Calculations with PET-OMat-S in UPET 0.3.1 yield the lattice parameter a and elastic constant C11 for 18 crystals of space group P31m. These values make up the table.

\begin{tabular}{lrr}
\hline
crystal & a (Å) & C11 (GPa) \\
\hline
Al5GaN6 & 5.44 & 369 \\
Si5SnC6 & 5.50 & 425 \\
Al2Ga3InN6 & 5.62 & 316 \\
GaB5P6 & 5.74 & 310 \\
Al2GaIn3N6 & 5.82 & 247 \\
Al5GaP2N4 & 5.88 & 238 \\
Sc3Al2InN6 & 5.92 & 246 \\
MgCd3Co2O6 & 5.97 & 133 \\
AlGa2In3P6 & 7.01 & 118 \\
Mg3Zn3TeSe3S2 & 7.16 & 78 \\
Zn6Te3SeS2 & 7.19 & 84 \\
GaIn5P6 & 7.19 & 108 \\
ZnCd5SeS5 & 7.22 & 78 \\
AlGa2In3As6 & 7.30 & 92 \\
Zn3Hg3TeSe3S2 & 7.30 & 73 \\
Cd5HgSeS5 & 7.35 & 74 \\
AlGa2In3Sb6 & 7.87 & 70 \\
Mg5CdTe5Se & 7.91 & 55 \\
\hline
\end{tabular}

Where the elastic constant C11 is higher, the lattice parameter a is usually smaller. The tendency does not hold for AlGa2In3As6 and Mg3Zn3TeSe3S2. Although the elastic constant C11 is higher for AlGa2In3As6, at 92 GPa compared with 78 GPa, its lattice parameter a of 7.30 Å is larger than the 7.16 Å of Mg3Zn3TeSe3S2. Consider AlGa2In3P6 118 GPa, AlGa2In3As6 92 GPa, AlGa2In3Sb6 70 GPa. These crystals differ in a single element from one group, and their elastic constant C11 drops with every step down the group. A mean elastic constant C11 of 283 GPa holds for the 5 crystals that contain nitrogen. The rest have a mean of 131 GPa. The elastic constant C11 ranges from 55 GPa for Mg5CdTe5Se to 425 GPa for Si5SnC6.